# Crystals that contain oxygen: minimum direct gaps

This table lists the minimum direct gaps of 18 crystals that contain oxygen, which I calculated with PBE+D3(BJ) in VASP. The structures used here had already been relaxed with PBEsol. The mean atomic mass is not a result of the calculations. It follows directly from each formula.

```
crystal    structure  mean atomic mass (u)  minimum direct gap (eV)
AgBiO2          C2/m                    87                    1.931
GaInCdO4         R3m                    52                    0.743
KLaSn2O6      P4/mmm                    51                    2.046
LaAl2BiO6     P4/nbm                    50                    3.230
MgZn4CdO6         Cm                    41                    0.821
ZnO        rock salt                    41                    2.320
SiGeSn2O8       Pmmm                    39                    1.114
SrMgO2          Pnma                    36                    3.148
Ca5CdO6           Cm                    34                    2.506
MgZnO2          Cmmm                    30                    2.065
MgZnO2        P4/mmm                    30                    2.918
MgGeO3          Cmcm                    29                    2.834
Mg5CdO6           Cm                    27                    2.378
Mg2ZnO3        P-3m1                    27                    3.212
Si3GeO8         C2/m                    24                    3.909
Li2AlGaO4       C2/m                    22                    5.142
SiO2        P4_32_12                    20                    5.616
SiO2        P4_12_12                    20                    5.616
```

For the 4 crystals that contain cadmium, the minimum direct gap averages 1.612 eV, against 3.221 eV for the remaining ones. The mean atomic mass and the minimum direct gap tend to run against each other: where the mean atomic mass is higher, the minimum direct gap is mostly smaller.

LaAl2BiO6 has a higher mean atomic mass than MgZnO2 (Cmmm) (50 u against 30 u), yet its minimum direct gap is larger (3.230 eV against 2.065 eV). I see the same kind of exception for SrMgO2 and Mg5CdO6. With 36 u, SrMgO2 has a higher mean atomic mass than Mg5CdO6 with 27 u, but its minimum direct gap of 3.148 eV is larger than the 2.378 eV of Mg5CdO6.